Consider the following 8 crystals that contain niobium. Their density and mean nearest-neighbour distance were calculated using the chgnet package at the CHGNet 0.3.0 level, and the results are given in the table. The mean atomic mass column is obtained from the formula alone, not from the computed results.

| crystal | density (g/cm³) | mean atomic mass (u) | mean nearest-neighbour distance (Å) |
|---|---|---|---|
| NbW (P4/mmm) | 13.36 | 138.37 | 2.802 |
| Hf3NbO8 (P-4m2) | 9.30 | 63.03 | 2.059 |
| Nb5Ge3 (I4/mcm) | 8.30 | 85.30 | 2.655 |
| NbGe (zinc blende) | 5.40 | 82.77 | 2.548 |
| Zr2NbAlO8 (I-4) | 5.37 | 35.86 | 1.916 |
| Li4Nb4SO7 (Cm) | 5.17 | 33.96 | 2.116 |
| ScNbO4 (P-4m2) | 5.10 | 33.64 | 2.028 |
| Ti9Nb (P-6m2) | 4.96 | 52.37 | 2.894 |

At one end of the range of densities stands NbW, with 13.36 g/cm³. At the other end is Ti9Nb, with 4.96 g/cm³. Crystals with a higher density tend, on the whole, to have a higher mean atomic mass as well. Compare Li4Nb4SO7 with Ti9Nb: Li4Nb4SO7 has the higher density, 5.17 g/cm³ as against 4.96 g/cm³, and yet its mean atomic mass (33.96 u) is lower than that of Ti9Nb (52.37 u). Density is the mean atomic mass divided by the volume per atom. The volume per atom is 17.54 Å³ for Ti9Nb and 10.91 Å³ for Li4Nb4SO7, and this more than offsets the heavier atoms of Ti9Nb, which is why it is the less dense. NbGe and Zr2NbAlO8 have almost the same density, 5.40 g/cm³ and 5.37 g/cm³, but clearly different mean atomic masses: 82.77 u and 35.86 u.